## Calculated elastic constant C33 and static permittivity of crystals that contain nitrogen

The table lists the elastic constant C33 and static permittivity of 12 crystals that contain nitrogen, calculated with PBEsol in the unnamed code. Not all of the crystals considered here are necessarily obtainable, as calculations of this kind cannot show this. Some exist only as computed structures.

```
crystal           C33 (GPa)  static relative permittivity
LiCSN (R3m)              62                          4.05
Al5GaN6 (P31m)          366                          8.97
MgSiN2 (I-42d)          194                          9.09
AlGa2N3 (I-4m2)         272                          9.75
Al6AsN5 (P31m)          323                         11.54
Cd2SiGeN4 (I-4)         207                         11.66
HfSi5N8 (R-3m)          527                         21.91
ZrSi5N8 (R-3m)          498                         26.96
Sc2AlIn2N5 (R3m)        403                         38.34
YAlInN3 (P3m1)          381                         40.08
Sc2GaN3 (P-3m1)         432                         45.89
Sc3InN4 (R-3m)          399                         47.30
```

- The elastic constant C33 ranges from 62 GPa for LiCSN to 527 GPa for HfSi5N8.
- The table shows a tendency for elastic constant C33 and static permittivity to increase together: where the elastic constant C33 is higher, the static permittivity is mostly higher.
- HfSi5N8 and Sc3InN4 run against this tendency. The elastic constant C33 of HfSi5N8 is higher (527 GPa against 399 GPa), yet its static permittivity is lower (21.91 against 47.30).